**Table of effective electron mass, minimum direct gap and density for crystals of space group P4mm that contain oxygen**

I ran PBEsol calculations in Quantum ESPRESSO for 12 crystals of space group P4mm that contain oxygen, and the table collects the resulting effective electron mass, minimum direct gap and density.

| crystal | electron mass (mₑ) | minimum direct gap (eV) | density (g/cm³) |
|---|---|---|---|
| Hf2SnPb3O9 | 0.33 | 2.59 | 9.816 |
| HfSnPb2O6 | 0.35 | 2.61 | 9.673 |
| Ba2HfTiO6 | 0.65 | 2.53 | 7.295 |
| Ba2TiPbO6 | 0.44 | 1.56 | 7.280 |
| Sr2ZrHfO6 | 0.57 | 3.75 | 6.406 |
| BaTiO3 | 0.60 | 2.23 | 6.074 |
| Ba2SrTi3O9 | 0.58 | 2.24 | 5.789 |
| BaSrTi2O6 | 0.58 | 2.25 | 5.642 |
| BaZrCl2O2 | 0.74 | 1.83 | 4.919 |
| Ca2TiSnO6 | 0.69 | 2.66 | 4.540 |
| CaTiO3 | 0.64 | 2.89 | 3.871 |
| Li4ZrTiSi2O10 | 1.86 | 3.57 | 3.365 |

The effective electron mass and the density broadly run in opposite directions here. A larger effective electron mass usually means a lower density, though not in every case. Ba2HfTiO6 goes against this. Its effective electron mass is larger than that of Ba2SrTi3O9 (0.65 mₑ against 0.58 mₑ), yet its density is higher (7.295 g/cm³ against 5.789 g/cm³).

Another exception shows up when BaZrCl2O2 is compared with CaTiO3. The effective electron mass of BaZrCl2O2 is larger, 0.74 mₑ against 0.64 mₑ, yet its density is higher: 4.919 g/cm³ for BaZrCl2O2 and 3.871 g/cm³ for CaTiO3. Hf2SnPb3O9 has the highest density, at 9.816 g/cm³, while Li4ZrTiSi2O10 has the lowest, at 3.365 g/cm³. With effective electron masses of 0.65 mₑ and 0.64 mₑ, Ba2HfTiO6 and CaTiO3 are very close in effective electron mass. Their densities, 7.295 g/cm³ and 3.871 g/cm³, are not.